# Effective hole mass and density of crystals of four elements: calculated values

This table gives calculated values of the effective hole mass and density for 15 crystals of four elements. The calculations used LDA and were carried out in the unnamed code.

| crystal | structure | hole mass (mₑ) | density (g/cm³) |
|---|---|---|---|
| TaPb2BiO6 | Amm2 | 0.58 | 9.385 |
| BaCaHf2O6 | P4mm | 1.66 | 7.629 |
| LuScAl2O6 | I-42m | 1.11 | 6.641 |
| Be2Cd2HgTe5 | R3m | 0.16 | 6.340 |
| MgZn3Hg2Se6 | P31m | 0.16 | 6.286 |
| YInCdO4 | R3m | 1.84 | 6.208 |
| MgCdHgTe3 | Imm2 | 0.14 | 6.073 |
| ZnCd3Te3Se | R3m | 0.14 | 6.015 |
| MgZn3Pb2Se6 | P31m | 0.44 | 5.811 |
| GaInSeS | R3m | 0.20 | 5.104 |
| SrSc2ZrO6 | R32 | 0.84 | 5.021 |
| SrTiSeO2 | Pmm2 | 0.31 | 4.908 |
| MgZrAl2O6 | R32 | 0.87 | 4.832 |
| Mg2SiGeAs4 | I-4 | 0.20 | 4.001 |
| Cs2TiBrCl5 | I4mm | 0.99 | 3.861 |

Of all the entries, TaPb2BiO6 shows the highest density (9.385 g/cm³), while Cs2TiBrCl5 shows the lowest density (3.861 g/cm³). The values given here reveal no systematic dependence of the effective hole mass on the density.